I used the unnamed code with r2SCAN+rVV10 to calculate the change in volume per atom, substitution energy and distance to the site's neighbours of 10 arsenic-doped crystals that contain sulfur. The table collects the results.

```
crystal      crystal structure                      defect  change in volume (%)  substitution energy (eV)  mean distance to neighbours (Å)
Mo2Te3S                   P3m1  As-doped, cell of 24 atoms                  −1.5                     0.328                            2.585
Cu2ZnSnS4                  I-4  As-doped, cell of 32 atoms                   2.5                     3.803                            2.500
SnS2                 CdI2 type  As-doped, cell of 27 atoms                  −1.3                     2.008                            2.512
Ag2HgGeTe3S                 Cm  As-doped, cell of 32 atoms                   0.6                     1.233                            2.475
MoSeS                    P-6m2  As-doped, cell of 24 atoms                  −0.4                     1.676                            2.529
PdSeS                   P2_1/c  As-doped, cell of 24 atoms                  −4.0                     0.155                            2.391
Mg3Pb4Se4S3                R3m  As-doped, cell of 42 atoms                  −0.4                     1.937                            2.846
Mo4Te4Se3S                P3m1  As-doped, cell of 36 atoms                  −1.4                     0.579                            2.541
Cd2SeS                  P4/nmm  As-doped, cell of 32 atoms                   0.6                     2.328                            2.776
ZnS                     P6_3mc  As-doped, cell of 32 atoms                   2.0                     4.285                            2.558
```

Of the crystals listed, As-doped ZnS has the highest substitution energy (4.285 eV) and As-doped PdSeS the lowest substitution energy (0.155 eV). I find that a larger change in volume per atom usually goes with a higher substitution energy here. The tendency does not hold for As-doped Ag2HgGeTe3S and As-doped SnS2. The change in volume per atom of As-doped Ag2HgGeTe3S is larger (0.6 % against −1.3 %), but its substitution energy (1.233 eV) is lower than that of As-doped SnS2 (2.008 eV).

The defects carry no charge, and each energy assumes that atoms are exchanged with the pure elements.